# Calculated maximum zone-centre phonon frequency without LO shift, minimum optical phonon frequency, density and density of states near the Fermi level for crystals of space group R-3m

The table lists the maximum zone-centre phonon frequency without LO shift, minimum optical phonon frequency, density and density of states near the Fermi level of 12 crystals of space group R-3m, calculated with PBEsol in VASP.

| crystal | max. phonon at Γ, no LO shift (cm⁻¹) | min. optical phonon at Γ (cm⁻¹) | density (g/cm³) | DOS within 0.2 eV of the Fermi level (states/eV per atom) |
|---|---|---|---|---|
| ZnPbSe2 | 163 | 33.59 | 7.78 | 0.055 |
| PtRu | 218 | 122.92 | 17.38 | 1.386 |
| Cu4Pt | 265 | 59.10 | 12.08 | 0.335 |
| Mg4AlSb | 313 | 64.60 | 2.72 | 0.239 |
| Al4CuRu | 316 | 94.60 | 4.65 | 0.374 |
| CoNiSe2 | 319 | 74.95 | 6.71 | 0.880 |
| Ni2PtSi4 | 384 | 74.51 | 7.46 | 0.272 |
| ZrNiSi4 | 418 | 130.92 | 4.70 | 0.273 |
| Mg2Ni3N | 428 | -311.74 | 5.80 | 0.490 |
| AlSbN2 | 523 | -105.80 | 6.34 | 0.167 |
| ScHfN2 | 596 | 188.27 | 9.29 | 0.222 |
| LiIn3O2 | 832 | -70.70 | 5.50 | 0.483 |

Comparing minimum optical phonon frequency with density across the table reveals no clear pattern. The highest minimum optical phonon frequency in the table belongs to ScHfN2 (188.27 cm⁻¹), the lowest to Mg2Ni3N (-311.74 cm⁻¹). Where the table lists a negative phonon frequency, read it as imaginary. The structure is then not stable in this form.